Listed are 6 films that contain nitrogen together with their ionisation energy, electron affinity and minimum direct gap. The values were calculated in VASP 6.6.1 with LAK. The structural parameters on which these values rest were obtained in an earlier relaxation with LDA.

| crystal | crystal structure | film | ionisation energy (eV) | electron affinity (eV) | minimum direct gap (eV) |
|---|---|---|---|---|---|
| LuYN2(110) | P4/mmm | 7.1 Å | 3.35 | 2.46 | 0.9 |
| Sc2AlN3(001) | Cmcm | 8.7 Å | 3.76 | 2.46 | 1.3 |
| Al4As3N(10-10) | – | 14 Å, N at the surface | 4.92 | 3.21 | 1.7 |
| Si3N4(0001) | P6_3/m | 7.2 Å | 5.94 | 3.46 | 2.5 |
| NaCNO(11-20) | R3m | 5.2 Å | 6.22 | 1.33 | 4.9 |
| TaNO(001) | P2_1/c | 10.1 Å | 7.18 | 4.92 | 2.3 |

Taken as a whole, the data suggest that a higher ionisation energy is usually accompanied by a larger minimum direct gap. An exception is TaNO(001) compared with Si3N4(0001): its ionisation energy is higher, 7.18 eV against 5.94 eV, yet its minimum direct gap, 2.3 eV, is smaller than the 2.5 eV of Si3N4(0001).